# Calculated band gaps of crystals that contain oxygen

Calculations with TASK in GPAW gave the band gaps of the 15 crystals that contain oxygen in this table. Structures: relaxed with r2SCAN before the calculations reported here. The mean atomic mass needs no calculation of the crystal. The formula gives it.

| crystal | structure | mean atomic mass (u) | band gap (eV) |
|---|---|---|---|
| WO3 | ReO3 type | 58 | 1.3 |
| Ti2N2O | I4/mmm | 28 | 1.3 |
| BaMnO3 | P6_3/mmc | 48 | 1.7 |
| ZrSO | half-Heusler | 46 | 2.0 |
| BaMgO2 | P4/mmm | 48 | 2.4 |
| Ag3AsO3 | R3c | 64 | 2.5 |
| SrSn2PbO6 | Fm-3m | 63 | 3.0 |
| TiGeO4 | I4_1/a | 31 | 3.4 |
| Sr6TiO8 | Fm-3m | 47 | 4.3 |
| Sr6SnO8 | Fm-3m | 51 | 4.5 |
| HfSi2SnO8 | Imm2 | 40 | 4.8 |
| ZrO2 | P4_2/nmc | 41 | 5.2 |
| CaO | rock salt | 28 | 5.3 |
| LaYAl2O6 | P-3m1 | 38 | 5.6 |
| HfO2 | P4_2/nmc | 70 | 6.0 |

Across this table, band gap and mean atomic mass vary without a clear connection.